Calculations with rigid-ion Morse in LAMMPS have now been completed for 10 crystals of space group P3m1, and the table presents the resulting mean nearest-neighbour distance and minimum optical phonon frequency.

| crystal | mean nearest-neighbour distance (Å) | min. optical phonon at Γ (cm⁻¹) |
|---|---|---|
| MgZn3O4 | 1.967 | 78 |
| Mg4TiSiO8 | 1.796 | 70 |
| Zn5CoO6 | 1.964 | 56 |
| MnZn5O6 | 1.970 | 49 |
| CaZn5O6 | 1.970 | 26 |
| SiGe2SnO8 | 1.688 | -55 |
| SiSn3O8 | 1.785 | -117 |
| ZrSiSn2O8 | 1.794 | -136 |
| Si3SnO8 | 1.630 | -169 |
| SiGeSn2O8 | 1.752 | -186 |

- At the upper end of the range, MgZn3O4 reaches a minimum optical phonon frequency of 78 cm⁻¹. At the lower end stands SiGeSn2O8, with -186 cm⁻¹.
- The table shows a tendency for mean nearest-neighbour distance and minimum optical phonon frequency to increase together, though not without exceptions.
- This does not hold for CaZn5O6 and Mg4TiSiO8. The mean nearest-neighbour distance is 1.970 Å for CaZn5O6 and 1.796 Å for Mg4TiSiO8, while the minimum optical phonon frequency is 26 cm⁻¹ and 70 cm⁻¹, so the minimum optical phonon frequency of CaZn5O6 is lower.
- Averaged over the 5 crystals that contain tin, the minimum optical phonon frequency is -133 cm⁻¹. For the remaining crystals the mean is 56 cm⁻¹.
- Mg4TiSiO8 and SiSn3O8 have nearly the same mean nearest-neighbour distance (1.796 Å and 1.785 Å) but clearly different values of minimum optical phonon frequency (70 cm⁻¹ and -117 cm⁻¹).

Any negative entry in the table of phonon frequencies should be read as an imaginary frequency. Such a value indicates that the structure, as given, is not stable. It remains outside the scope of such calculations to show whether all these crystals can be made, and some are known only on paper.